The table below collects the elastic constant C13 and elastic constant C44 of 12 crystals of three elements, all of which were calculated with CHGNet 0.3.0 in the chgnet package.

| crystal | structure | C13 (GPa) | C44 (GPa) |
|---|---|---|---|
| HfVO4 | R-3m | 221 | 120.41 |
| Cr3NiO6 | R3 | 103 | 66.84 |
| ScFe3O6 | R3 | 99 | 52.80 |
| NiBiO3 | R3m | 46 | 37.71 |
| TaInO3 | R32 | 81 | 26.06 |
| FeSbO3 | R3c | 35 | 20.89 |
| ScIn3N4 | R3m | 80 | 18.54 |
| NaSbO3 | R-3 | 29 | 16.27 |
| Ga3As2N | P3m1 | 51 | 9.16 |
| Hg2SeS | P-4m2 | 43 | 8.01 |
| HgCdSe2 | P-4m2 | 39 | 2.55 |
| K2SnF6 | P-3m1 | 12 | 2.35 |

In most cases, a crystal whose elastic constant C13 is higher than that of another also has the higher elastic constant C44 of the two, though some pairs depart from this pattern. An exception can be seen in Ga3As2N compared with FeSbO3, since Ga3As2N has a higher elastic constant C13 (51 GPa as opposed to 35 GPa) but a lower elastic constant C44 (9.16 GPa as opposed to 20.89 GPa). Averaging the elastic constant C44 separately gives 48.71 GPa for the 7 crystals that contain oxygen and 8.12 GPa for the rest of the table.